Calculations with SevenNet-l3i5 in SevenNet 0.13.0 yield the mean nearest-neighbour distance and surface energy of 16 films that contain oxygen, which the table collects.

| crystal | crystal structure | film | mean nearest-neighbour distance (Å) | surface energy (J/m²) |
|---|---|---|---|---|
| BaTa2O6(100) | Pbam | 12.2 Å | 2.0200 | 0.728 |
| HfO2(101) | P4_2/nmc | 11.9 Å | 2.0552 | 1.075 |
| AlGaO3(100) | C2/m | 5.9 Å | 1.8553 | 0.609 |
| AgIO4(110) | I-42m | 14.7 Å | 1.8958 | 0.026 |
| La2ScAlO6(11-20) | R-3 | 8.4 Å | 2.0101 | 0.991 |
| MgZnO2(100) | Pmn2_1 | 9.8 Å | 1.9509 | 1.098 |
| Lu2O3(0001) | P-3m1 | 17.2 Å | 2.2229 | 0.759 |
| YPO4(110) | I4_1/amd | 7.3 Å | 1.6817 | 0.848 |
| NaNiO2(100) | C2/m | 5.0 Å | 1.9834 | 1.089 |
| GeO2(001) | P4_32_12 | 7.3 Å | 1.7234 | 1.365 |
| AlGaTeO6(100) | P-42_1m | 6.9 Å | 1.8926 | 1.099 |
| HfTiO4(010) | P2_1/m | 7.3 Å | 1.8768 | 0.588 |
| La2O3(0001) | P-3m1 | 12.1 Å | 2.4362 | 0.631 |
| ZnO(110) | zinc blende | 11.5 Å | 1.9626 | 0.889 |
| ScAlO3(11-20) | R3c | 7.7 Å | 1.8984 | 1.428 |
| Al2O3(0001) | R-3c | 4.3 Å | 1.7507 | 1.639 |

No crystal here exceeds La2O3(0001) in mean nearest-neighbour distance, and none falls below YPO4(110). In this table, the mean nearest-neighbour distance and the surface energy are not related in any clear way. Similar mean nearest-neighbour distances, 1.8958 Å and 1.8984 Å, go with clearly different surface energies in AgIO4(110) and ScAlO3(11-20): 0.026 J/m² and 1.428 J/m².